The table lists the calculated density of states near the Fermi level, maximum atomic spin moment and work function of 6 films that contain palladium, obtained with PBEsol in VASP.

```
crystal            crystal structure                     film  DOS within 0.2 eV of the Fermi level (states/eV per atom)  max. spin moment of an atom (μB)  work function (eV)
Ni2Pd(11-20)               CdI2 type                    6.5 Å                                                       1.77                               0.8                4.67
Ni3Pd2(001)                     Immm                    6.6 Å                                                       1.73                               0.8                4.71
Co2Pd3(111)                        –  11 Å, Co at the surface                                                       1.25                               2.0                4.85
Ba2CoPdAs2(11-20)                  –   9 Å, Co at the surface                                                       0.89                               1.6                3.14
MnFeNiPd(110)                   Pmm2                    6.4 Å                                                       0.88                               3.8                4.73
FePd(11-20)                     R-3m                    5.4 Å                                                       0.88                               3.0                4.53
```

Where the maximum atomic spin moment is larger, the density of states near the Fermi level is mostly lower. Compared with Ba2CoPdAs2(11-20), Co2Pd3(111) has the larger maximum atomic spin moment (2.0 μB against 1.6 μB), yet its density of states near the Fermi level is higher, at 1.25 states/eV per atom against 0.89 states/eV per atom.